I ran WC calculations in FLEUR for 12 crystals that contain tantalum. The table gives their density of states near the Fermi level and Fermi velocity. Before these calculations, the structures were relaxed with PBEsol. The mean atomic mass is simply taken from the composition.

```json
[
  {"crystal": "TiTaW2", "structure": "Cmm2", "mean atomic mass (u)": 149.1, "DOS within 0.2 eV of the Fermi level (states/eV per atom)": 1.116, "mean Fermi velocity (×10⁵ m/s)": 3.6},
  {"crystal": "TaVC2", "structure": "P-6m2", "mean atomic mass (u)": 64.0, "DOS within 0.2 eV of the Fermi level (states/eV per atom)": 0.961, "mean Fermi velocity (×10⁵ m/s)": 2.8},
  {"crystal": "HfTaC", "structure": "P3m1", "mean atomic mass (u)": 123.8, "DOS within 0.2 eV of the Fermi level (states/eV per atom)": 0.926, "mean Fermi velocity (×10⁵ m/s)": 3.1},
  {"crystal": "TaAu", "structure": "P4/mmm", "mean atomic mass (u)": 189.0, "DOS within 0.2 eV of the Fermi level (states/eV per atom)": 0.661, "mean Fermi velocity (×10⁵ m/s)": 6.3},
  {"crystal": "TaGaNi2", "structure": "Heusler", "mean atomic mass (u)": 92.0, "DOS within 0.2 eV of the Fermi level (states/eV per atom)": 0.546, "mean Fermi velocity (×10⁵ m/s)": 3.7},
  {"crystal": "TaSi", "structure": "I-4m2", "mean atomic mass (u)": 104.5, "DOS within 0.2 eV of the Fermi level (states/eV per atom)": 0.510, "mean Fermi velocity (×10⁵ m/s)": 6.2},
  {"crystal": "TaVCN", "structure": "R3m", "mean atomic mass (u)": 64.5, "DOS within 0.2 eV of the Fermi level (states/eV per atom)": 0.428, "mean Fermi velocity (×10⁵ m/s)": 4.7},
  {"crystal": "TaNi3", "structure": "I4/mmm", "mean atomic mass (u)": 89.3, "DOS within 0.2 eV of the Fermi level (states/eV per atom)": 0.372, "mean Fermi velocity (×10⁵ m/s)": 4.4},
  {"crystal": "TaPd3", "structure": "I4/mmm", "mean atomic mass (u)": 125.1, "DOS within 0.2 eV of the Fermi level (states/eV per atom)": 0.356, "mean Fermi velocity (×10⁵ m/s)": 5.3},
  {"crystal": "TiTaCN", "structure": "R3m", "mean atomic mass (u)": 63.7, "DOS within 0.2 eV of the Fermi level (states/eV per atom)": 0.328, "mean Fermi velocity (×10⁵ m/s)": 6.8},
  {"crystal": "TaNbCN", "structure": "R3m", "mean atomic mass (u)": 75.0, "DOS within 0.2 eV of the Fermi level (states/eV per atom)": 0.307, "mean Fermi velocity (×10⁵ m/s)": 7.7},
  {"crystal": "TaSi2", "structure": "I4/mmm", "mean atomic mass (u)": 79.0, "DOS within 0.2 eV of the Fermi level (states/eV per atom)": 0.274, "mean Fermi velocity (×10⁵ m/s)": 7.7}
]
```

The 3 crystals that contain nitrogen have a mean Fermi velocity of 6.4 ×10⁵ m/s. The others average 4.8 ×10⁵ m/s. Fermi velocity and density of states near the Fermi level mostly move in opposite directions. Where the Fermi velocity is higher, the density of states near the Fermi level is usually lower. TaAu is one case that doesn't fit. Its Fermi velocity of 6.3 ×10⁵ m/s is higher than the 4.4 ×10⁵ m/s of TaNi3. Its density of states near the Fermi level of 0.661 states/eV per atom is higher than the 0.372 states/eV per atom of TaNi3.

One limit applies to the whole list. The calculations do not show whether the crystals can be made, and some are only on paper.